Crystals of space group F-43m: elastic constant C44, mean nearest-neighbour distance and elastic constant C11

Here we look at 12 crystals of space group F-43m. Their elastic constant C44, mean nearest-neighbour distance and elastic constant C11 were calculated with PET-OMat-S, using UPET, and are given in the table. Only the mean atomic mass is not a calculated result here. It follows from the formula alone.

```
crystal,C44 (GPa),mean atomic mass (u),mean nearest-neighbour distance (Å),C11 (GPa)
ZnNiAuPt,87,129.0,2.657,140.7
ReTeS,51,115.3,2.509,115.8
LiCdAuSn,16,108.8,2.958,46.5
ScZrPd4,82,93.6,2.798,199.8
MnInNiPd,63,83.7,2.706,116.3
GaW4S8,43,81.7,2.347,136.0
TiCo4W,137,77.9,2.470,345.4
NiCu2Sn,71,76.1,2.619,133.7
ScAlCdCu,58,62.0,2.834,99.6
Mn2FeCo,123,56.2,2.447,199.3
Zr5SiN8,100,42.6,2.026,319.3
GaFe4S8,42,42.3,2.238,92.5
```

Crystals with a higher elastic constant C44 mostly also have a higher elastic constant C11. One case that goes against this is MnInNiPd compared with GaW4S8. With an elastic constant C44 of 63 GPa against 43 GPa, MnInNiPd has the higher elastic constant C44, but its elastic constant C11 of 116.3 GPa is lower than the 136.0 GPa of GaW4S8. The highest elastic constant C11 we found belongs to TiCo4W, at 345.4 GPa. The lowest belongs to LiCdAuSn, at 46.5 GPa.